Here we look at 19 point defects in crystals that contain silicon. For each one, the outward shift of the neighbours and maximum shift of a host atom were calculated with GFN1-xTB, using tblite.

| crystal | crystal structure | defect | mean outward shift of neighbours (Å) | max. shift of a host atom (Å) |
|---|---|---|---|---|
| Si4Ge3Sn | P3m1 | Si vacancy (next to 1 Ge and 3 Si), cell of 31 atoms | -0.58 | 2.39 |
| Si7Sn | Pmm2 | Si vacancy (site 3 of 5), cell of 31 atoms | -0.40 | 0.46 |
| Si5GeSn2 | R3m | Si-on-Sn antisite (site 2 of 4), cell of 48 atoms | -0.21 | 0.23 |
| SiGe3 | P3m1 | Si vacancy (site 2 of 2), cell of 31 atoms | -0.10 | 0.13 |
| SiGe2Sn | Cm | Si-on-Sn antisite (site 2 of 3), cell of 36 atoms | -0.18 | 0.19 |
| Si7Ge3 | Cm | Ge-on-Si antisite (site 7 of 7), cell of 30 atoms | 0.05 | 0.05 |
| Si3Sn | Cmcm | Si-on-Sn antisite, cell of 32 atoms | -0.19 | 0.20 |
| Si3Ge7 | R3m | Ge vacancy (site 5 of 7), cell of 39 atoms | -0.13 | 0.15 |
| Si3Ge4Sn3 | Cm | Ge-on-Sn antisite (site 2 of 3), cell of 30 atoms | -0.16 | 0.18 |
| CoSi | P2_13 | Co vacancy, cell of 31 atoms | -0.02 | 0.06 |
| SiGe7 | Amm2 | Ge vacancy (site 4 of 5), cell of 31 atoms | -0.11 | 0.14 |
| Si5Sn | P-3m1 | Si vacancy (site 5 of 5), cell of 35 atoms | -0.56 | 1.92 |
| Si2Ge | C2/m | Ge-on-Si antisite (site 4 of 4), cell of 24 atoms | 0.05 | 0.05 |
| SiGe | C2/m | Si vacancy (site 2 of 3), cell of 35 atoms | -0.08 | 0.25 |
| Si4Ge4SnC | Cm | Si-on-Ge antisite (site 2 of 4), cell of 30 atoms | -0.04 | 0.08 |
| Si3Ge | R-3m | Si vacancy (next to 3 Ge and 1 Si), cell of 31 atoms | -0.10 | 0.18 |
| Si3Ge5 | P-42m | Si vacancy (site 1 of 2), −1% biaxial strain in the (001) plane, cell of 31 atoms | -0.16 | 0.19 |
| SiGeSn2 | P-4m2 | Si-on-Ge antisite, cell of 32 atoms | -0.03 | 0.03 |
| CoSi2 | fluorite | Si-on-Co antisite, cell of 24 atoms | 0.13 | 0.13 |

The maximum shift of a host atom ranges from 0.03 Å for the Si-on-Ge antisite in SiGeSn2 up to 2.39 Å for the Si vacancy in Si4Ge3Sn. There is a tendency here: the larger the outward shift of the neighbours, the smaller the maximum shift of a host atom. It does not hold for every pair. Compared with the Ge-on-Sn antisite in Si3Ge4Sn3, the Si vacancy in SiGe has the larger outward shift of the neighbours (-0.08 Å against -0.16 Å), yet its maximum shift of a host atom of 0.25 Å is larger than the 0.18 Å of the Ge-on-Sn antisite in Si3Ge4Sn3.